Here we turn to 11 crystals that contain silicon. Their band gaps, as listed in the table, come from calculations with PBE performed in GPAW 26.7.0 with local orbitals. For the structures themselves, a prior relaxation with r2SCAN was used. The column for mean atomic mass stands apart from the others, being derived from the formula rather than calculated.

| crystal | structure | band gap (eV) | mean atomic mass (u) |
|---|---|---|---|
| Hf2Si2SO7 | Cm | 3.271 | 46.4 |
| SiGeSn2O8 | C2 | 2.721 | 38.8 |
| SiC | P6_3mc | 2.282 | 20.0 |
| ZnInSiN3 | Cc | 1.621 | 41.7 |
| Si3Ge | Pmn2_1 | 0.516 | 39.2 |
| Si2Ge3Sn | Cc | 0.510 | 65.5 |
| Ti3TaSi4Ge4 | C2 | 0.000 | 60.6 |
| GaSi | wurtzite | 0.000 | 48.9 |
| GaSi | zinc blende | 0.000 | 48.9 |
| HfTi3Si4Ge4 | C2 | 0.000 | 60.4 |
| ZrTi3Si4Ge4 | C2 | 0.000 | 53.1 |

Broadly speaking, band gap and mean atomic mass move in opposite directions: the crystals whose band gap is larger mostly show a lower mean atomic mass. The tendency is not without exceptions. Thus Si2Ge3Sn has a larger band gap than GaSi (wurtzite) (0.510 eV against 0.000 eV), yet its mean atomic mass is higher: 65.5 u compared with 48.9 u.

The crystals Si3Ge and Si2Ge3Sn have nearly the same band gap (0.516 eV and 0.510 eV), yet they differ clearly in mean atomic mass, with 39.2 u and 65.5 u. Of the crystals listed, 3 contain titanium. Their mean band gap is 0.000 eV, against 1.365 eV for the remainder.